We have now calculated the ionisation energy, band gap and electron affinity for 12 films with (110) faces, using LAK in VASP 6.6.1, and the results are collected in the table. For the geometry, we relied on structures relaxed earlier with PBEsol.

| crystal | crystal structure | film | ionisation energy (eV) | band gap (eV) | electron affinity (eV) |
|---|---|---|---|---|---|
| BN(110) | zinc blende | 5.1 Å | 6.8 | 3.4 | 3.35 |
| In2O3(110) | C2/m | 9.5 Å | 6.3 | 1.5 | 4.78 |
| PbSnS2(110) | P4/mmm | 11.8 Å | 4.2 | 1.3 | 2.87 |
| Pb3SeS2(110) | I4/mmm | 9.0 Å | 4.5 | 1.3 | 3.20 |
| SiSn(110) | zinc blende | 12.7 Å, H-capped | 4.7 | 1.5 | 3.18 |
| KH(110) | rock salt | 7.9 Å | 3.7 | 3.0 | 0.66 |
| TiSiO4(110) | Imm2 | 9.7 Å | 6.4 | 1.0 | 5.42 |
| InAs(110) | – | 9 Å, As at the surface | 5.2 | 1.4 | 3.85 |
| SiGe(110) | zinc blende | 15.7 Å, H-capped | 4.7 | 1.5 | 3.24 |
| SiC(110) | zinc blende | 20.0 Å, H-capped | 5.4 | 2.4 | 3.00 |
| Cd2As2O7(110) | C2/m | 16.4 Å | 7.6 | 2.5 | 5.10 |
| TiO2(110) | I4_1/amd | 6.7 Å | 6.9 | 2.7 | 4.14 |

Where the electron affinity is larger, the ionisation energy is usually higher too. SiGe(110) and SiC(110) go against this. The electron affinity of SiGe(110) is larger (3.24 eV versus 3.00 eV), but its ionisation energy, 4.7 eV, is lower than the 5.4 eV of SiC(110). BN(110) and In2O3(110) break the tendency too, since In2O3(110) reaches the larger electron affinity (4.78 eV against 3.35 eV) but ends up with the lower ionisation energy (6.3 eV against 6.8 eV). For the 4 crystals that contain oxygen, the electron affinity comes to 4.86 eV on average, against 2.92 eV for the remaining ones. The electron affinity is largest for TiSiO4(110) and smallest for KH(110), with values of 5.42 eV and 0.66 eV.